## Bulk modulus and band gap for a set of crystals that contain phosphorus

In the unnamed code, we ran r2SCAN+rVV10 calculations on 11 crystals that contain phosphorus. The table holds the resulting bulk modulus and band gap.

```
crystal,structure,bulk modulus (GPa),band gap (eV)
Li2MnCoP2,P-4m2,85.8,0.00
AlGaPN,P3m1,117.0,0.00
RuP2,Pnnm,205.2,0.63
BP,P-6m2,70.6,0.83
BP,P6_3/mmc,72.5,0.83
GaP,P6_3/mmc,43.0,0.89
BP,R3m,70.0,0.98
GaInP2,P3m1,77.4,1.06
Ga2In3P5,I-4m2,77.2,1.29
MgSiP2,I-42d,80.2,1.54
GaAlP2,P3m1,90.8,1.78
```

Of all crystals in the table, RuP2 has the highest bulk modulus (205.2 GPa), and GaP has the lowest bulk modulus (43.0 GPa). No clear connection between the bulk modulus and the band gap can be seen in this table.